## Crystals of space group C2/m that contain nitrogen: volume per atom and band gap

Below are volume per atom and band gap of 15 crystals of space group C2/m that contain nitrogen. All values were calculated with LDA in CP2K.

| crystal | volume per atom (Å³) | band gap (eV) |
|---|---|---|
| AlP2N3 | 11.699 | 0.000 |
| ZnS3N | 16.057 | 0.000 |
| Y2C3N6 | 12.047 | 2.269 |
| Ti5CN4 | 9.186 | 0.000 |
| B2PN | 11.904 | 0.310 |
| CdSe3N | 20.830 | 0.000 |
| Y2Sc2InN5 | 12.415 | 0.591 |
| Zr2Ti3N5 | 10.114 | 0.000 |
| Sc3InN4 | 11.256 | 0.905 |
| Y2Sc3InN6 | 12.154 | 0.557 |
| Zn3Si2GeN6 | 8.660 | 1.607 |
| YScN2 | 12.422 | 0.000 |
| Ti5VN6 | 8.941 | 0.000 |
| Y2ScAl2N5 | 11.434 | 0.653 |
| GaB2N3 | 10.271 | 2.090 |

Similar volume per atom, different band gap: Zr2Ti3N5 at 10.114 Å³ and 0.000 eV, GaB2N3 at 10.271 Å³ and 2.090 eV. No clear relation between volume per atom and band gap shows in this table. Mean band gap: 0.000 eV for the 3 crystals that contain titanium, 0.749 eV for the others.

Densities from LDA are usually slightly too high, because its volumes are slightly smaller than measured.